For 14 crystals of space group P4/mmm, the table gives the Fermi velocity, maximum atomic spin moment and degree of spin polarisation near the Fermi level that FLEUR yields at the PBE level. We derive the mean atomic mass from the formula, not from the calculations.

| crystal | mean Fermi velocity (×10⁵ m/s) | max. spin moment of an atom (μB) | degree of spin polarisation (%) | mean atomic mass (u) |
|---|---|---|---|---|
| CoPt | 3.79 | 1.955 | 64 | 127.0 |
| Co2PdPt | 3.15 | 1.955 | 72 | 104.8 |
| Ni2PdPt | 2.64 | 0.795 | 67 | 104.7 |
| Fe2PdPt | 4.63 | 3.003 | 50 | 103.3 |
| CoPdRu2 | 3.27 | 1.096 | 5 | 91.9 |
| Al2CoIr | 4.44 | 0.343 | 27 | 76.3 |
| Zn2FePd | 4.59 | 2.415 | 47 | 73.3 |
| ZnFe2Co | 3.48 | 2.590 | 58 | 59.0 |
| FeCo3 | 3.11 | 2.621 | 67 | 58.2 |
| AlFe2Co | 2.34 | 2.428 | 67 | 49.4 |
| NbCrCN | 5.19 | 2.362 | 2 | 42.7 |
| TiCrN2 | 5.38 | 2.284 | 15 | 32.0 |
| TiCrC2 | 2.79 | 1.258 | 44 | 31.0 |
| LiCoO2 | 3.31 | 1.998 | 46 | 24.5 |

Across the table, the maximum atomic spin moment gives no clear guide to the degree of spin polarisation near the Fermi level. Averaged over the 5 crystals that contain iron, the maximum atomic spin moment comes to 2.611 μB, against 1.561 μB for the rest.